Calculations with PBEsol in SIESTA 5.4.2 yield the elastic constant C11, elastic constant C33 and transverse speed of sound of 16 crystals that contain gallium, which the table collects. Only the mean atomic mass comes from the formula. It is not an outcome of the calculations.

```
crystal	mean atomic mass (u)	C11 (GPa)	C33 (GPa)	transverse speed of sound (km/s)
GaInTe2 (I4/mcm)	109.9	45.34	70.9	1.6
GaInAs2 (P3m1)	83.6	102.28	126.8	2.4
GaAs (wurtzite)	72.3	129.79	151.0	2.8
Mg2GaCuSe4 (I-42m)	62.2	68.14	73.0	2.0
Ga2SiSe (I-42d)	61.6	89.70	92.8	2.8
GaInP2 (P3m1)	61.6	122.77	153.6	2.9
GaP (R-3m)	50.3	146.06	182.2	3.5
YGaN2 (P-4m2)	46.7	215.50	164.8	2.4
GaInO3 (P6_3/mmc)	46.5	265.50	277.6	3.4
Ga2CS (P3m1)	45.9	216.82	160.7	3.4
AlGa2P3 (I-4m2)	43.2	159.24	130.3	3.8
Li2AlGaGe2 (R3m)	42.6	125.52	132.6	3.5
GaCu2BS4 (I-42m)	42.0	146.41	144.0	3.2
NaGaS2 (I4/mcm)	39.2	54.63	133.8	2.4
GaBP2 (P-4m2)	35.6	233.35	224.6	4.7
GaBN2 (R3m)	27.1	390.46	643.6	5.1
```

The highest transverse speed of sound in the table belongs to GaBN2, the lowest transverse speed of sound to GaInTe2. On the whole, a higher elastic constant C11 goes with a higher transverse speed of sound. Compare YGaN2 and Li2AlGaGe2: the first has the higher elastic constant C11, 215.50 GPa against 125.52 GPa, but its transverse speed of sound is lower, 2.4 km/s against 3.5 km/s. The comparison of GaInO3 with AlGa2P3 gives one more exception. The elastic constant C11 is higher for GaInO3 (265.50 GPa) than for AlGa2P3 (159.24 GPa), whereas GaInO3's transverse speed of sound of 3.4 km/s is lower than the 3.8 km/s found for AlGa2P3. Averaged over the 3 crystals that contain boron, the transverse speed of sound is 4.3 km/s. Over the remaining crystals it is 2.8 km/s.